Calculated density of states near the Fermi level and degree of spin polarisation near the Fermi level for crystals that contain cobalt

Here you will find calculated values of the density of states near the Fermi level and degree of spin polarisation near the Fermi level for 8 crystals that contain cobalt. The calculations were done with LDA in SIESTA. Before these calculations, all structures were relaxed with a different method, PBEsol. The column with the mean atomic mass is derived from the formula of each crystal rather than calculated.

| crystal | mean atomic mass (u) | DOS within 0.2 eV of the Fermi level (states/eV per atom) | degree of spin polarisation (%) |
|---|---|---|---|
| CoAg (P4/mmm) | 83 | 1.4 | 78.8 |
| Mn2CoPd (P4/mmm) | 69 | 0.7 | 42.3 |
| Al4CoCu2Pt (Cmmm) | 61 | 0.4 | 9.7 |
| Mn3Fe3Co2 (P-4m2) | 56 | 1.0 | 43.8 |
| CaCo2AsP (I4mm) | 53 | 0.7 | 16.5 |
| Ti2Co2SiGe (P-6m2) | 52 | 1.3 | 45.7 |
| SrCoPO2 (P4/mmm) | 42 | 0.8 | 42.1 |
| Ca2MnCoO6 (P4/mmm) | 29 | 0.6 | 15.3 |

The degree of spin polarisation near the Fermi level ranges from 9.7 % for Al4CoCu2Pt to 78.8 % for CoAg. Crystals with a higher degree of spin polarisation near the Fermi level mostly have a higher density of states near the Fermi level as well, though not in every case. Not every pair follows the trend. Mn2CoPd, whose degree of spin polarisation near the Fermi level is higher than that of SrCoPO2 (42.3 % versus 42.1 %), has a density of states near the Fermi level of 0.7 states/eV per atom, which is lower than the 0.8 states/eV per atom found for SrCoPO2.